**Arsenic-doped crystals, with calculated distance to the site's neighbours, change in volume per atom and substitution energy**

The data cover 7 arsenic-doped crystals. Their distance to the site's neighbours, change in volume per atom and substitution energy were computed in GPAW at the PBE level.

\begin{tabular}{lrrrrr}
\hline
crystal & crystal structure & defect & mean distance to neighbours (Å) & change in volume (\%) & substitution energy (eV) \\
\hline
Si5Ge7 & P3m1 & As-doped, cell of 36 atoms & 2.539 & 1.4 & 0.49 \\
GaAgSe2 & I-42d & As-doped, cell of 32 atoms & 2.514 & -0.1 & 1.34 \\
InP & zinc blende & As-doped, cell of 32 atoms & 2.645 & 0.7 & 0.05 \\
ZnSe & wurtzite & As-doped, +2\% biaxial strain in the (0001) plane, cell of 36 atoms & 2.441 & 0.1 & 2.02 \\
Ir2P & antifluorite & As-doped, cell of 24 atoms & 2.481 & 1.3 & 1.39 \\
ZnS & wurtzite & As-doped, cell of 36 atoms & 2.420 & 0.9 & 2.59 \\
Ta6AlSiC4 & P-6m2 & As-doped, cell of 48 atoms & 2.683 & 0.2 & 0.35 \\
\hline
\end{tabular}

The highest substitution energy in the table belongs to As-doped ZnS, at 2.59 eV. The lowest belongs to As-doped InP, at 0.05 eV. In most cases, the crystal with the higher substitution energy has the smaller distance to the site's neighbours. Some pairs break this pattern. Against the trend, the distance to the site's neighbours of As-doped Ta6AlSiC4 is larger than that of As-doped InP, at 2.683 Å against 2.645 Å. This holds although the substitution energy of As-doped Ta6AlSiC4 is higher, at 0.35 eV against 0.05 eV. Each defect is neutral. Its energy is computed for atoms exchanged with the pure elements.